# Band gap and density of crystals of space group Pm that contain sulfur

For 7 crystals of space group Pm that contain sulfur, the table gives the band gap and density as calculated in VASP at the r2SCAN+D3(BJ) level. Unlike the other columns, the mean atomic mass is fixed by the formula alone.

```
crystal      band gap (eV)  density (g/cm³)  mean atomic mass (u)
In2Bi2Te5S           0.411            6.941                   132
Sn4Te5S3             0.000            5.781                   101
W3MoTeSe3S4          0.743            7.973                    95
Mo2TeSe2S            0.732            6.717                    85
W3MoSeS7             1.040            7.197                    79
ReMo3Se4S4           0.000            6.649                    77
YTaSe2S4             0.000            5.293                    70
```

The density and the band gap tend to rise together: a higher density usually comes with a larger band gap. The tendency does not hold for In2Bi2Te5S and Mo2TeSe2S. Although In2Bi2Te5S has a higher density (6.941 g/cm³ against 6.717 g/cm³), its band gap of 0.411 eV is smaller than the 0.732 eV of Mo2TeSe2S.